The following table gives the calculated change in volume per atom and distance to the site's neighbours for each of 11 point defects in crystals that contain niobium. All values were obtained with PBE in Quantum ESPRESSO.

```
crystal,crystal structure,defect,change in volume (%),mean distance to neighbours (Å)
HfNb3Al2C2,P3m1,25% Ga,-0.233,3.022
Ti4NbN5,R-3m,6.67% O,0.460,2.243
Hf2NbRuO8,Cmm2,"La-doped, cell of 24 atoms",4.455,2.354
KNbO3,R3m,8.33% Cl,8.235,2.575
NbMo2,Fmmm,25% Ta,0.137,2.793
Nb2WMo,P2/m,12.5% Sc,0.751,2.838
Ta2NbVO10,Pm,10% N,0.928,2.020
Nb4AlC3,P6_3/mmc,4.17% Hf,0.425,2.228
HfNb5N6,P-6m2,16.7% O,0.826,2.301
Ta5NbC6,Pmmm,20% Mo,-1.131,2.232
Ta2NbVC2,P3m1,25% Ti,0.936,2.152
```

The distance to the site's neighbours ranges from 2.020 Å for Ta2NbVO10 with 10% N to 3.022 Å for HfNb3Al2C2 with 25% Ga. No clear tendency links the distance to the site's neighbours with the change in volume per atom in this set of crystals. The 3 crystals that contain tantalum have a mean distance to the site's neighbours of 2.135 Å, the others one of 2.544 Å.